The table lists the volume per atom, formation energy and band gap of 9 crystals of four elements, calculated with PBE in VASP.

| crystal | structure | volume per atom (Å³) | formation energy (eV/atom) | band gap (eV) |
|---|---|---|---|---|
| Li3Al2GaO6 | C2/m | 8.6 | −2.473 | 4.93 |
| AlCuW2O8 | P2 | 10.7 | −2.042 | 0.72 |
| Ba2Ru2N3F3 | Fmm2 | 19.6 | −1.379 | 0.00 |
| MgZn2SeS2 | I-4m2 | 22.2 | −0.965 | 1.91 |
| Al2B2PN3 | Amm2 | 10.1 | −0.429 | 0.23 |
| CoAgSO | R3m | 13.3 | −0.347 | 0.21 |
| TaWMo2As4 | Pmm2 | 16.7 | −0.198 | 0.00 |
| In4SbAsP2 | P-42m | 29.6 | −0.171 | 0.00 |
| ZrTi2Cd2Sn2 | Fmmm | 20.7 | −0.159 | 0.00 |

Crystals with higher formation energies mostly have smaller band gaps. CoAgSO and Ba2Ru2N3F3 go against this. CoAgSO has the higher formation energy (−0.347 eV/atom against −1.379 eV/atom), yet its band gap, 0.21 eV, is larger than that of Ba2Ru2N3F3, 0.00 eV. Splitting the table by whether the crystals contain aluminium gives a mean band gap of 1.96 eV for those 3 and 0.35 eV for the others.

Measured band gaps are usually larger than those calculated with PBE. Whether every crystal listed here can actually be made is not settled by these calculations. Some of them are known only on paper.